Surface energy and mean nearest-neighbour distance of films that contain tantalum: Calculated Values

The surface energy and mean nearest-neighbour distance of 10 films that contain tantalum were computed in UPET at the PET-MAD-S 1.6 level and are listed here.

```json
[
  {"crystal": "TaW2(10-10)", "crystal structure": "CdI2 type", "film": "3.9 Å", "surface energy (J/m²)": 3.396, "mean nearest-neighbour distance (Å)": 2.49},
  {"crystal": "TiTaSi2(100)", "crystal structure": "Immm", "film": "3.6 Å", "surface energy (J/m²)": 2.027, "mean nearest-neighbour distance (Å)": 2.57},
  {"crystal": "LuTaO4(010)", "crystal structure": "Pc", "film": "5.0 Å", "surface energy (J/m²)": 0.883, "mean nearest-neighbour distance (Å)": 1.95},
  {"crystal": "TaNb2C3(10-10)", "crystal structure": "P-3m1", "film": "5.5 Å", "surface energy (J/m²)": 3.466, "mean nearest-neighbour distance (Å)": 2.05},
  {"crystal": "TaNbP2(100)", "crystal structure": "Imm2", "film": "6.7 Å", "surface energy (J/m²)": 2.734, "mean nearest-neighbour distance (Å)": 2.46},
  {"crystal": "ScTaN2(11-20)", "crystal structure": "P6_3/mmc", "film": "7.6 Å", "surface energy (J/m²)": 3.098, "mean nearest-neighbour distance (Å)": 2.10},
  {"crystal": "TaNb2CN2(010)", "crystal structure": "Imm2", "film": "6.6 Å", "surface energy (J/m²)": 1.387, "mean nearest-neighbour distance (Å)": 2.14},
  {"crystal": "TaFeP(001)", "crystal structure": "Pnma", "film": "3.4 Å", "surface energy (J/m²)": 2.826, "mean nearest-neighbour distance (Å)": 2.29},
  {"crystal": "TiTa(100)", "crystal structure": "Cmmm", "film": "9.7 Å", "surface energy (J/m²)": 2.269, "mean nearest-neighbour distance (Å)": 2.77},
  {"crystal": "Sr2LaTaAs4(100)", "crystal structure": "C2/m", "film": "14.3 Å", "surface energy (J/m²)": 1.295, "mean nearest-neighbour distance (Å)": 2.78}
]
```

Across the table, the mean nearest-neighbour distance says little about the surface energy. The largest mean nearest-neighbour distance in the table belongs to Sr2LaTaAs4(100), at 2.78 Å, and the smallest to LuTaO4(010), at 1.95 Å.